Exercise: outward shift of the neighbours and maximum gap near the Fermi level for point defects in crystals that contain sulfur

Below are 11 point defects in crystals that contain sulfur. For each one the outward shift of the neighbours and maximum gap near the Fermi level were calculated with PBEsol, using VASP.

| crystal | crystal structure | defect | mean outward shift of neighbours (Å) | max. gap near the Fermi level (eV) |
|---|---|---|---|---|
| Hf2Sn2SeS7 | Cm | S vacancy (site 3 of 5), cell of 23 atoms | 0.165 | 0.394 |
| Pb2SeS | R-3m | Pb vacancy, cell of 27 atoms | 0.106 | 0.505 |
| Zn5TeSeS3 | Imm2 | Se-on-S antisite (site 2 of 3), cell of 30 atoms | 0.087 | 1.121 |
| ZnCd2HgS4 | P3m1 | Hg-on-Cd antisite (site 2 of 2), cell of 32 atoms | 0.018 | 0.444 |
| Zn3TeSeS | P3m1 | Zn-on-Te antisite, cell of 24 atoms | −0.062 | 0.613 |
| Zn3SeS2 | R3m | S-on-Se antisite, cell of 24 atoms | −0.082 | 1.647 |
| BiSbTe2S | – | S vacancy (next to 2 Bi and 4 Sb), sheet, cell of 19 atoms | −0.098 | 0.555 |
| MgZn2Cd2S5 | R3m | Zn-on-Cd antisite (site 2 of 2), cell of 30 atoms | −0.163 | 1.546 |
| ZnCdSeS | P3m1 | Se vacancy, cell of 35 atoms | −0.223 | 1.402 |
| ZnS | P6_3mc | S vacancy (site 2 of 2), −1.5% biaxial strain in the (0001) plane, cell of 31 atoms | −0.228 | 1.661 |
| Na2Be3S4 | P-6m2 | S vacancy (3-fold site), cell of 26 atoms | −0.238 | 1.811 |

The S vacancy in Na2Be3S4 has the largest maximum gap near the Fermi level in the table, 1.811 eV. The smallest maximum gap near the Fermi level belongs to the S vacancy in Hf2Sn2SeS7, with 0.394 eV. There is a trend. A larger outward shift of the neighbours tends to go with a smaller maximum gap near the Fermi level. The trend fails for the Se-on-S antisite in Zn5TeSeS3 and the S vacancy in BiSbTe2S. Their outward shift of the neighbours values are 0.087 Å and −0.098 Å. Their maximum gap near the Fermi level values are 1.121 eV and 0.555 eV. The maximum gap near the Fermi level of the Se-on-S antisite in Zn5TeSeS3 is larger, although its outward shift of the neighbours is larger.